LDA calculations with SIESTA 5.4.2 were performed for 17 crystals that contain silver, and the resulting effective electron mass, formation energy and volume per atom are given in the table.

```
crystal      structure  electron mass (mₑ)  formation energy (eV/atom)  volume per atom (Å³)
GaAg2BiO4        P-3m1                0.39                       −1.11                  14.3
AgPO3              R-3                0.41                       −1.75                  10.2
Li3Ag3BrCl5       P3m1                0.34                       −1.35                  18.0
CuAgCl2           P3m1                0.22                       −0.51                  20.5
KAg2Cl3           Immm                0.30                       −1.11                  21.8
AlAgSeS             Cc                0.17                       −0.71                  21.9
Zn2AlAgSe4       I-42m                0.10                       −0.56                  23.0
Ag2ICl            P3m1                0.21                       −0.43                  28.3
YAgF4             R-3m                0.55                       −3.35                  13.7
LiTaNbAgO6          R3                1.06                       −2.66                  11.1
MgAgHBr2          Pmmm                0.30                       −0.75                  19.0
RbY2AgF8          P2/m                0.60                       −3.71                  14.7
NaAl2AgSe4         I-4                0.17                       −0.80                  24.4
Li3Ag3I5Br        P3m1                0.40                       −1.04                  24.9
RbY2AgF8        P2_1/m                0.76                       −3.71                  14.7
HfAg4Se2S2     P-42_1m                0.33                       −0.46                  22.7
AgBiNCl            R3m                0.35                       −0.05                  18.6
```

A broad inverse correlation between effective electron mass and volume per atom is observed, with a larger effective electron mass mostly going together with a smaller volume per atom. This tendency is not followed by Li3Ag3I5Br and CuAgCl2. Although the effective electron mass of Li3Ag3I5Br is larger (0.40 mₑ against 0.22 mₑ), its volume per atom of 24.9 Å³ is larger than the 20.5 Å³ of CuAgCl2.

Among the crystals listed, LiTaNbAgO6 exhibits the largest effective electron mass, at 1.06 mₑ, while Zn2AlAgSe4 exhibits the smallest, at 0.10 mₑ. When the crystals are divided according to whether they contain aluminium, mean effective electron masses of 0.15 mₑ (for the 3 that do) and 0.44 mₑ (for the others) are obtained.